The table lists the maximum gap near the Fermi level and maximum atomic spin moment of 8 point defects in crystals that contain copper. All values were calculated with HSE06 in VASP. All structures had first been relaxed with r2SCAN.

| crystal | crystal structure | defect | max. gap near the Fermi level (eV) | max. spin moment of an atom (μB) |
|---|---|---|---|---|
| AlCuO2 | P6_3/mmc | Cd-doped, cell of 32 atoms | 1.283 | 0.19 |
| Cu2SiS3 | Cmc2_1 | Cl-doped, cell of 36 atoms | 1.022 | 0.20 |
| Rb5CuSe3 | P-62m | Sb-doped, cell of 27 atoms | 0.970 | 0.27 |
| Al2CuAsSe2 | I-4m2 | Sb-doped, cell of 30 atoms | 0.787 | 0.33 |
| GaCuSe2 | I-42d | 12.5% Mo | 0.945 | 0.84 |
| CuInS2 | I-42d | Nb-doped, cell of 32 atoms | 0.716 | 1.40 |
| Cr4AlCuSe8 | F-43m | Cu-on-Se antisite (next to 3 Cr and 1 Cu), cell of 28 atoms | 0.584 | 3.47 |
| InCuSe2 | I-42d | Fe-doped, cell of 32 atoms | 0.900 | 3.81 |

In most cases, a larger maximum atomic spin moment goes with a smaller maximum gap near the Fermi level. The tendency fails for Fe-doped InCuSe2 and Nb-doped CuInS2. Of the two, Fe-doped InCuSe2 has the larger maximum atomic spin moment, with 3.81 μB against 1.40 μB. But the maximum gap near the Fermi level of Fe-doped InCuSe2 is larger: 0.900 eV against 0.716 eV. The maximum gap near the Fermi level ranges from 0.584 eV for the Cu-on-Se antisite in Cr4AlCuSe8 to 1.283 eV for Cd-doped AlCuO2.